Films that contain oxygen, mean nearest-neighbour distance, electron affinity, surface energy and band gap

For 6 films that contain oxygen I calculated the mean nearest-neighbour distance, electron affinity, surface energy and band gap with PBEsol, using VASP. The results are in the table below.

| crystal | crystal structure | film | mean nearest-neighbour distance (Å) | electron affinity (eV) | surface energy (J/m²) | band gap (eV) |
|---|---|---|---|---|---|---|
| GaAgO2(11-20) | R-3m | 4.5 Å | 1.916 | 4.4 | 1.1 | 0.91 |
| NbNO(100) | I4_1md | 5.9 Å | 1.929 | 5.0 | 0.9 | 1.22 |
| TaNO(001) | C2/m | 19.2 Å | 1.940 | 4.4 | 1.3 | 1.65 |
| MgZn3O4(11-20) | R3m | 4.8 Å | 1.888 | 3.9 | 1.2 | 1.79 |
| MgTaNbO6(100) | P-42_1m | 7.1 Å | 1.909 | 5.2 | 1.1 | 2.77 |
| ScTaO4(001) | P2/c | 7.7 Å | 1.924 | 3.5 | 1.5 | 2.99 |

I see a general tendency for a higher surface energy to go with a smaller electron affinity. TaNO(001) does not fit the trend. Compared with MgZn3O4(11-20), its surface energy is higher (1.3 J/m² against 1.2 J/m²), while its electron affinity is larger (4.4 eV against 3.9 eV).